# Crystals of space group P-6m2: calculated formation energy and mean nearest-neighbour distance

The table lists the formation energy and mean nearest-neighbour distance of 8 crystals of space group P-6m2, calculated with r2SCAN in VASP 6.6.1.

```
crystal	formation energy (eV/atom)	mean nearest-neighbour distance (Å)
ScIn3C3	0.86	2.17
KIn6Cu4	-0.05	2.78
W2MoC3	-0.21	2.20
W2Mo5N7	-0.37	2.17
Li6CS	-0.38	2.15
Sr2Au2AsP	-1.06	2.80
RbHgCO3F	-1.58	1.82
NbW2C3	-0.13	2.10
```

The mean nearest-neighbour distance and the formation energy show no clear relation in this set.